This table gives calculated volume per atom and density of 9 crystals that contain yttrium. The calculations were done with PBE in Quantum ESPRESSO 7.5.

| crystal | volume per atom (Å³) | density (g/cm³) |
|---|---|---|
| YAgSn (P6_3mc) | 24.120 | 7.2 |
| Cs2YTa2O8 (P4/mmm) | 17.727 | 6.1 |
| La2YScO6 (P-3m1) | 16.528 | 5.1 |
| Y3Ni6Si2 (Im-3m) | 15.444 | 6.6 |
| La2YScO6 (P3m1) | 14.501 | 5.8 |
| YAlN2 (P3m1) | 14.481 | 4.1 |
| Y2ScInN4 (I4/mmm) | 13.608 | 6.0 |
| YMn2O4 (C2/c) | 13.166 | 4.7 |
| YB5C (P4mm) | 9.523 | 3.9 |

- YAgSn has the highest density in the table (7.2 g/cm³), and YB5C has the lowest density (3.9 g/cm³).
- In general, the volume per atom increases with the density, though not in every case.
- The trend does not always hold. Y2ScInN4 has a higher density than La2YScO6 (P-3m1) (6.0 g/cm³ against 5.1 g/cm³), yet its volume per atom is smaller: 13.608 Å³ compared with 16.528 Å³.
- Density equals mean atomic mass over volume per atom. In units of u and Å³, the factor 1.6605 converts the ratio to g/cm³.